# Calculated maximum atomic spin moment and lattice parameter a for crystals of space group Im-3m that contain cobalt

This page collects calculated maximum atomic spin moment and lattice parameter a for 8 crystals of space group Im-3m that contain cobalt. The calculations used PBEsol in GPAW.

```
crystal,max. spin moment of an atom (μB),a (Å)
Fe5Co3,2.671,5.6281
Fe7Co,2.367,5.6111
Co7Ru,1.836,5.6377
Co3Cu5,1.333,5.6159
Ti3Co5,0.927,5.7562
Ti3AlCo4,0.554,5.8287
Ti4Al6Co7,0.450,7.6071
Al4Co3Ni,0.247,5.6832
```

The maximum atomic spin moment and the lattice parameter a tend to move in opposite directions. Ti3AlCo4 and Al4Co3Ni go against this tendency. Ti3AlCo4 has the larger maximum atomic spin moment (0.554 μB against 0.247 μB), but its lattice parameter a is larger (5.8287 Å against 5.6832 Å). The 3 crystals that contain aluminium have a mean maximum atomic spin moment of 0.417 μB. The others average 1.827 μB. Fe5Co3 has the largest maximum atomic spin moment here (2.671 μB). Al4Co3Ni has the smallest (0.247 μB).